# Crystals that contain oxygen: transverse speed of sound and longitudinal speed of sound

Here we turn to 9 crystals that contain oxygen. Their transverse speed of sound and longitudinal speed of sound, as calculated with SevenNet-l3i5 in SevenNet, are listed in the table that follows.

\begin{tabular}{lrrr}
\hline
crystal & structure & transverse speed of sound (km/s) & longitudinal speed of sound (km/s) \\
\hline
In2Pb2O5 & Ima2 & 1.81 & 3.57 \\
Lu3Al4InO12 & R3 & 3.51 & 6.08 \\
Hf2SiGeO8 & Pmmm & 3.95 & 7.15 \\
Mg2ZnCd3O6 & P2/m & 2.63 & 5.26 \\
Ba2SnPbO6 & P4/mmm & 3.11 & 5.34 \\
Zr2N2O & I4/mmm & 2.79 & 6.70 \\
LaLuAl2O6 & P4/mmm & 3.90 & 6.90 \\
Lu2O3 & P-4m2 & 2.20 & 4.54 \\
NaAgBi2O6 & R3 & 1.49 & 3.38 \\
\hline
\end{tabular}

Of the crystals in the table, Hf2SiGeO8 has the highest longitudinal speed of sound, 7.15 km/s, and NaAgBi2O6 the lowest, 3.38 km/s. The table suggests that the longitudinal speed of sound generally follows the transverse speed of sound: crystals whose transverse speed of sound is higher mostly have a longitudinal speed of sound that is higher too. Looking closely, Lu3Al4InO12 and Zr2N2O do not fit the pattern. The transverse speed of sound is 3.51 km/s for Lu3Al4InO12 and 2.79 km/s for Zr2N2O, while the longitudinal speed of sound is 6.08 km/s for Lu3Al4InO12 and 6.70 km/s for Zr2N2O, so the longitudinal speed of sound of Lu3Al4InO12 is lower.